Calculated with PBEsol in the unnamed code, the lattice parameter c, Fermi velocity and density of states near the Fermi level of 6 crystals of the WC type that contain cobalt are summarized in the following table.

| crystal | c (Å) | mean Fermi velocity (×10⁵ m/s) | DOS within 0.2 eV of the Fermi level (states/eV per atom) |
|---|---|---|---|
| TiCo | 3.7703 | 2.2 | 1.367 |
| CoAg | 4.4811 | 3.0 | 1.144 |
| CoCu | 4.1716 | 3.1 | 1.038 |
| MnCo | 3.9002 | 3.2 | 1.289 |
| CoPd | 4.1908 | 3.4 | 1.000 |
| CoPt | 4.2099 | 3.8 | 0.971 |

- There is a clear tendency for the lattice parameter c to be smaller in crystals whose density of states near the Fermi level is higher.
- One departure from this trend involves CoAg and CoPd: although the density of states near the Fermi level of CoAg is higher (1.144 states/eV per atom versus 1.000 states/eV per atom), its lattice parameter c, 4.4811 Å, is larger than that of CoPd, 4.1908 Å.
- CoAg shows the largest lattice parameter c in the set, 4.4811 Å, and TiCo the smallest, 3.7703 Å.